The table lists the calculated volume per atom and density of 20 crystals of four elements, obtained with PBEsol in VASP 6.6.1.

\begin{tabular}{lrrr}
\hline
crystal & structure & volume per atom (Å³) & density (g/cm³) \\
\hline
LaMg2TaN4 & I-4m2 & 12.66 & 6.96 \\
SrZr2PbO6 & P4/mmm & 14.17 & 6.72 \\
VCuTeO & P4/nmm & 15.17 & 7.06 \\
YSc2InN4 & Cmme & 12.36 & 5.87 \\
Y6AlGaC2 & R-3m & 22.43 & 4.84 \\
Zn2CdSnO4 & Pm & 13.50 & 6.55 \\
Na3CaYSe4 & P-43m & 30.25 & 3.13 \\
SrCaRuO4 & I4mm & 12.82 & 5.42 \\
Sc2AlGaN4 & P4mm & 10.16 & 4.96 \\
Mg2ScCuS4 & Pmm2 & 21.52 & 2.75 \\
Cs2Cd2Br3F3 & R-3m & 25.06 & 5.22 \\
LuYBi2O6 & P3m1 & 14.00 & 9.23 \\
KLiH2O2 & P-4m2 & 11.28 & 1.96 \\
Ba3Ti2TaO9 & P4/mmm & 12.94 & 7.12 \\
GeSn3Se2S6 & P1 & 27.43 & 3.93 \\
TiSnSeO2 & Pmm2 & 17.20 & 5.36 \\
Cd4Sn2Te3Se3 & P3m1 & 33.89 & 5.34 \\
ZnGaAsS & R3m & 21.05 & 4.77 \\
Y2Al3GaN6 & Cm & 12.70 & 4.49 \\
Y2MnFePb2 & P-4m2 & 22.52 & 8.64 \\
\hline
\end{tabular}

Of the crystals listed, Cd4Sn2Te3Se3 has the largest volume per atom (33.89 Å³) and Sc2AlGaN4 the smallest volume per atom (10.16 Å³). Here density gives no clear indication of volume per atom.

Density is the mean atomic mass divided by the volume per atom. For masses in u and volumes in Å³, the quotient times 1.6605 is the density in g/cm³. The density of SrCaRuO4 (5.42 g/cm³) is close to that of Cd4Sn2Te3Se3 (5.34 g/cm³), while the volume per atom is 12.82 Å³ and 33.89 Å³ respectively.